Point defects in crystals that contain tin: outward shift of the neighbours and maximum shift of a host atom

For 14 point defects in crystals that contain tin, the outward shift of the neighbours and maximum shift of a host atom given below were calculated with LDA using VASP.

| crystal | crystal structure | defect | mean outward shift of neighbours (Å) | max. shift of a host atom (Å) |
|---|---|---|---|---|
| Ge3Sn | P3m1 | Ge vacancy (next to 1 Ge and 3 Sn), cell of 35 atoms | −0.46 | 0.50 |
| MgSn2Br6 | P-31m | Br vacancy, cell of 26 atoms | −0.21 | 0.47 |
| SnPb2Se3 | P2/m | Se vacancy (site 2 of 4), cell of 23 atoms | −0.10 | 0.23 |
| Sn4SeS7 | R3m | Se-on-Sn antisite (next to 6 S), cell of 24 atoms | −0.04 | 0.05 |
| Mg2Sn | antifluorite | Mg vacancy, cell of 23 atoms | −0.03 | 0.06 |
| Ti4ZnSnN2 | P-6m2 | Zn-on-Sn antisite, cell of 32 atoms | −0.01 | 0.03 |
| Mg3Sn | Cu3Au type | Mg-on-Sn antisite, cell of 32 atoms | 0.01 | 0.02 |
| NaSnP | P6_3mc | Na vacancy, cell of 23 atoms | 0.03 | 0.07 |
| GeSnO4 | Cmmm | Sn vacancy, cell of 23 atoms | 0.04 | 0.17 |
| Ge2SnTe2Se | P3m1 | Se-on-Ge antisite (next to 6 Te), cell of 24 atoms | 0.05 | 0.18 |
| SnBiSbS4 | – | Bi-on-Sb antisite, sheet, cell of 28 atoms | 0.06 | 0.12 |
| RbKSn2O3 | R-3m | Rb vacancy, cell of 27 atoms | 0.12 | 0.12 |
| Si3GeSnC3 | P3m1 | Si vacancy (next to 4 C), cell of 31 atoms | 0.21 | 0.27 |
| SrAg2Sn2 | I4/mmm | Sr-on-Sn antisite, cell of 25 atoms | 0.36 | 0.60 |

Here outward shift of the neighbours gives no clear indication of maximum shift of a host atom. The outward shift of the neighbours ranges from −0.46 Å for the Ge vacancy in Ge3Sn to 0.36 Å for the Sr-on-Sn antisite in SrAg2Sn2.